Crystals of four elements: minimum optical phonon frequency, elastic constant C33 and elastic constant C12

Below are the minimum optical phonon frequency, elastic constant C33 and elastic constant C12 of 18 crystals of four elements. The calculations used PBEsol+D3 as implemented in SIESTA 5.4.2.

\begin{tabular}{lrrr}
\hline
crystal & min. optical phonon at Γ (cm⁻¹) & C33 (GPa) & C12 (GPa) \\
\hline
Mg2HgTe2Se (I-4m2) & 18 & 42 & 34 \\
Cd2HgTe2Se (I-4m2) & 19 & 59 & 36 \\
MgCd3Se2S2 (P3m1) & 19 & 93 & 58 \\
MgGaInSe4 (R3m) & 19 & 75 & 41 \\
Cd5TeSe2S2 (I-4m2) & 20 & 69 & 48 \\
CdHgSeS (P3m1) & 29 & 90 & 68 \\
AlInBiP (P3m1) & 33 & 116 & 42 \\
ZnCd3SeS3 (R3m) & 44 & 116 & 63 \\
AlTlAsP (R3m) & 45 & 119 & 45 \\
Sr2Au2AsP (P-6m2) & 45 & 80 & 62 \\
Al3SbAsP (P3m1) & 52 & 138 & 43 \\
InBiTeSe2 (R3m) & 55 & 65 & 42 \\
Li2CdSnS4 (I-42m) & 69 & 46 & 49 \\
AgBiPCl (R3m) & 70 & 73 & 47 \\
SiPbCS (R3m) & 83 & 34 & 39 \\
AlGaIn2O6 (P-6m2) & 86 & 301 & 150 \\
ZnIn2SnO6 (R3) & 122 & 205 & 149 \\
SiBPN4 (R3) & 162 & 344 & 111 \\
\hline
\end{tabular}

Of all entries, AlGaIn2O6 has the highest elastic constant C12 (150 GPa) and Mg2HgTe2Se the lowest elastic constant C12 (34 GPa). The elastic constant C33 and the elastic constant C12 tend to rise together: a higher elastic constant C33 usually comes with a higher elastic constant C12. Al3SbAsP and Sr2Au2AsP run counter to this tendency. The elastic constant C33 of Al3SbAsP (138 GPa) exceeds that of Sr2Au2AsP (80 GPa), whereas the elastic constant C12 of Al3SbAsP (43 GPa) is lower than that of Sr2Au2AsP (62 GPa). The same happens with AlInBiP and Li2CdSnS4: AlInBiP has the higher elastic constant C33, 116 GPa versus 46 GPa, while its elastic constant C12, 42 GPa, is lower than that of Li2CdSnS4, 49 GPa.